This data set lists the distance to the site's neighbours and change in volume per atom of 10 point defects in crystals that contain tantalum, all calculated with CHGNet 0.3.0 in the chgnet package.

```
crystal,crystal structure,defect,mean distance to neighbours (Å),change in volume (%)
Li2TaSbO6,R3,"Ti-doped, cell of 40 atoms",1.986,-0.6
TaPbSe2,P-6m2,11.1% W,2.581,-0.2
TaB2,P6/mmm,12.5% Nb,2.479,0.3
Ta2O5,Cmmm,5% N,1.891,0.5
TaMo,Cmmm,12.5% Nb,2.833,0.8
TaSi2,Fddd,6.25% Zr,2.927,0.9
TaWMo2P4,Pmm2,"12.5% As, −0.8% biaxial strain in the (001) plane",2.520,1.4
ScTaO4,P2/c,25% Hf,2.100,1.5
Ta2N,P-31m,5.56% Sb,2.674,2.7
TaNb3Al4O16,Immm,"Sc-doped, cell of 24 atoms",2.102,3.8
```

The distance to the site's neighbours is largest for TaSi2 with 6.25% Zr, with 2.927 Å, and smallest for Ta2O5 with 5% N, with 1.891 Å. No clear trend connects the change in volume per atom with the distance to the site's neighbours here. The 4 crystals that contain oxygen have a mean distance to the site's neighbours of 2.020 Å, compared with 2.669 Å for the rest.